# Calculated mean nearest-neighbour distance and density of crystals of space group P3m1

This table covers 8 crystals of space group P3m1. Its columns give the mean nearest-neighbour distance and density, computed with PET-OMat-S using UPET 0.3.1. The mean atomic mass is the exception among the columns. It follows from the formula alone.

| crystal | mean nearest-neighbour distance (Å) | mean atomic mass (u) | density (g/cm³) |
|---|---|---|---|
| HfWC2 | 2.10 | 97 | 11.375 |
| AlGa7As8 | 2.49 | 70 | 4.865 |
| InAu2PdSn | 2.77 | 147 | 11.260 |
| ScGa2B3N6 | 1.70 | 25 | 4.533 |
| B2AsP | 2.00 | 32 | 4.112 |
| TiTaNb2Co8 | 2.48 | 74 | 9.774 |
| Cr7WN8 | 2.01 | 41 | 8.049 |
| BaTiSe3 | 2.74 | 84 | 5.051 |

HfWC2 has the highest density here, 11.375 g/cm³. B2AsP has the lowest, 4.112 g/cm³. Put the density next to the mean atomic mass. Where the density is higher, the mean atomic mass is mostly higher as well.

Not every pair follows this. For HfWC2, the density is 11.375 g/cm³, above the 11.260 g/cm³ of InAu2PdSn. But the mean atomic mass of HfWC2 is 97 u, which is lower than the 147 u of InAu2PdSn. The density follows from two numbers. One is the mean atomic mass, in u. The other is the volume per atom, in Å³. Their ratio times 1.6605 gives g/cm³. HfWC2 and InAu2PdSn almost match in density: 11.375 g/cm³ against 11.260 g/cm³. In mean atomic mass they differ clearly: 97 u against 147 u.